Listed are 15 crystals that contain palladium together with their formation energy, density and volume per atom. The values were calculated in the unnamed plane-wave code with r2SCAN+rVV10. The mean atomic mass is included for reference. It is derived from the composition, not calculated.

```
crystal              formation energy (eV/atom)  density (g/cm³)  volume per atom (Å³)  mean atomic mass (u)
Li2Pd3TeO8 (R-3m)                        -1.015            5.925                 11.78                  42.1
Li2Pd3SO8 (R-3m)                         -0.941            5.393                 10.85                  35.2
TiPdMoS6 (Cm)                            -0.882            4.443                 18.38                  49.2
Li2Pd3SeO8 (R-3m)                        -0.876            5.684                 11.27                  38.6
PdRhO2 (R-3m)                            -0.764            8.418                 11.90                  60.3
Al2CoPd6 (Cm)                            -0.485            9.801                 14.15                  83.5
Ni2PdRuSi2Ge2 (Pm)                       -0.432            8.081                 13.52                  65.8
NiPdSiGe (Pm)                            -0.420            7.946                 13.89                  66.5
AgPd2Sn (Heusler)                        -0.409           11.078                 16.47                 109.9
Co3PdSi4 (R3)                            -0.405            7.265                 11.30                  49.4
Pd2SiGe (P2_1)                           -0.322            8.514                 15.29                  78.4
In8CoCuPd2 (I4/mmm)                      -0.238            8.423                 20.60                 104.5
ZrPdSi2Ge2 (C2)                          -0.157            6.751                 16.36                  66.5
CuPd3 (I4/mmm)                           -0.059           11.392                 13.95                  95.7
CuPdSi2Ge2 (R3m)                          0.053            6.312                 16.29                  61.9
```

Of all entries, the volume per atom is largest for In8CoCuPd2 and smallest for Li2Pd3SO8, the values being 20.60 Å³ and 10.85 Å³ respectively. Crystals with a larger volume per atom tend, on the whole, to have a higher mean atomic mass as well. An exception is TiPdMoS6 compared with CuPd3: its volume per atom is larger, 18.38 Å³ against 13.95 Å³, yet its mean atomic mass, 49.2 u, is lower than the 95.7 u of CuPd3. For the subset of 4 crystals that contain oxygen, the average volume per atom amounts to 11.45 Å³, whereas the other crystals give an average of 15.47 Å³. Going down the group in the series Li2Pd3SO8 10.85 Å³, Li2Pd3SeO8 11.27 Å³, Li2Pd3TeO8 11.78 Å³, the volume per atom rises at each step.